**Table of lattice parameter b and Debye temperature for crystals of space group Pnnm that contain nitrogen**

The table below lists the lattice parameter b and Debye temperature of 7 crystals of space group Pnnm that contain nitrogen, calculated with PET-MAD-S 1.6 in UPET.

\begin{tabular}{lrr}
\hline
crystal & b (Å) & elastic Debye temperature (K) \\
\hline
TaMoN2 & 5.806 & 574.4 \\
NbMoN2 & 5.766 & 709.1 \\
ZrMoN2 & 5.743 & 650.8 \\
HfMoN2 & 5.698 & 577.0 \\
TiMoN2 & 5.509 & 715.0 \\
VMoN2 & 5.497 & 782.5 \\
RuMoN2 & 5.468 & 566.5 \\
\hline
\end{tabular}

Of the crystals listed, TaMoN2 has the largest lattice parameter b, at 5.806 Å, and RuMoN2 has the smallest, at 5.468 Å. Within this set, the lattice parameter b does not follow the Debye temperature in any recognizable way. The lattice parameter b shows no steady trend in the series TiMoN2 5.509 Å, ZrMoN2 5.743 Å, HfMoN2 5.698 Å, in which only one element changes, moving down its group.